This record gives calculated band gaps for 10 crystals that contain yttrium. The calculations were run in GPAW 26.7.0 with PBE. All calculations used structures previously relaxed at the PBEsol level. The mean atomic mass was not a result of the calculations. It followed from the chemical formula.

```
crystal            mean atomic mass (u)  band gap (eV)
Y3TaO7 (Cmcm)                        51          3.521
KYCu2O4 (Amm2)                       40          0.000
Y6ZnInC2 (P4/mmm)                    74          0.000
Y3InN4 (Cmmm)                        55          0.891
LaYCo2Si2 (P4mm)                     67          0.000
Y2O3 (C2/m)                          45          4.111
YFeNiSi2 (I-4m2)                     52          0.000
YSc2Ga3N6 (C2/m)                     39          0.000
Y3BiSeSO4 (Amm2)                     65          2.063
Y2AlBN4 (Pm)                         34          0.396
```

The mean atomic mass did not follow the band gap in any evident way. The mean band gap was 2.424 eV among the 4 crystals that contain oxygen and 0.214 eV among the rest.